# Calculated work function and density of states near the Fermi level for films that contain scandium

For 8 films that contain scandium, the work function and density of states near the Fermi level were calculated with LDA in CP2K 2026.2 and collected in the table below. The geometries used here came from an earlier relaxation with r2SCAN.

```
crystal         crystal structure    film  work function (eV)  DOS within 0.2 eV of the Fermi level (states/eV per atom)
Y4ScAs5(100)                 I4/m   9.0 Å                4.27                                                       0.06
ScAl2GaP4(110)             P4/mmm   5.2 Å                5.03                                                       0.30
ScAgGe(10-10)               P-62m  13.8 Å                4.02                                                       0.42
ScGa3C3(11-20)              P-6m2   3.4 Å                4.01                                                       0.47
Sc5GeTe4(100)                I4/m   9.1 Å                3.64                                                       0.66
Sc3CoC4(100)                 Immm   5.1 Å                3.99                                                       0.93
ScInCu(11-20)            P6_3/mmc   4.5 Å                4.38                                                       1.22
Sc6In2O(111)                Fm-3m   5.1 Å                4.08                                                       1.44
```

No crystal in the table exceeded Sc6In2O(111) in density of states near the Fermi level, which came to 1.44 states/eV per atom, and none fell below Y4ScAs5(100), at 0.06 states/eV per atom. No clear relation between the density of states near the Fermi level and the work function appeared in this table.